## Computed Poisson's ratio, bulk modulus and elastic constant C11 for crystals that contain beryllium

Using PBE in VASP 6.6.1, Poisson's ratio, bulk modulus and elastic constant C11 were calculated for 9 crystals that contain beryllium, and the table gives the results.

| crystal | Poisson's ratio | bulk modulus (GPa) | C11 (GPa) |
|---|---|---|---|
| ZnBe3O4 (I-42m) | 0.26 | 185 | 287 |
| MgBe3O4 (I-42m) | 0.27 | 179 | 279 |
| Be3CdO4 (I-42m) | 0.30 | 170 | 268 |
| Be5Pt (F-43m) | 0.14 | 168 | 394 |
| ZnBeS2 (I-42d) | 0.26 | 80 | 125 |
| Zn2Be2SeS3 (P3m1) | 0.28 | 74 | 123 |
| ZnBeCdS3 (P3m1) | 0.32 | 66 | 100 |
| LiBeP (P4/nmm) | 0.22 | 63 | 175 |
| BeTe (zinc blende) | 0.21 | 57 | 96 |

- A tendency is clear: where the bulk modulus is higher, the elastic constant C11 is mostly higher too.
- Against the trend, the elastic constant C11 of MgBe3O4 (279 GPa) is lower than that of Be5Pt (394 GPa), even though the bulk modulus of MgBe3O4 is higher, 179 GPa against 168 GPa.
- Looking at the elastic constant C11 alone, the range runs from 96 GPa for BeTe to 394 GPa for Be5Pt.